Computed density and Fermi velocity of crystals of space group P3m1

For 8 crystals of space group P3m1, the density and Fermi velocity were computed at the PBE level with GPAW. The values are given in the table.

\begin{tabular}{lrr}
\hline
crystal & density (g/cm³) & mean Fermi velocity (×10⁵ m/s) \\
\hline
CoCuPd & 9.747 & 3.125 \\
ZrNbC & 7.047 & 2.699 \\
TiAl2Ni & 4.517 & 1.986 \\
ReMo & 15.147 & 3.691 \\
TiNbB & 5.795 & 2.572 \\
InCuSn & 7.505 & 10.639 \\
PdPtBiSb & 11.751 & 7.028 \\
NbMoCN & 8.351 & 3.560 \\
\hline
\end{tabular}

The data showed a general tendency for the density to be higher where the Fermi velocity was higher. One deviation concerned InCuSn and CoCuPd. Although InCuSn had the higher Fermi velocity, with 10.639 ×10⁵ m/s against 3.125 ×10⁵ m/s, its density (7.505 g/cm³) was lower than that of CoCuPd (9.747 g/cm³). The extremes of the density were 15.147 g/cm³ for ReMo and 4.517 g/cm³ for TiAl2Ni.

It is known that PBE gives slightly larger volumes than measured, and hence slightly lower densities.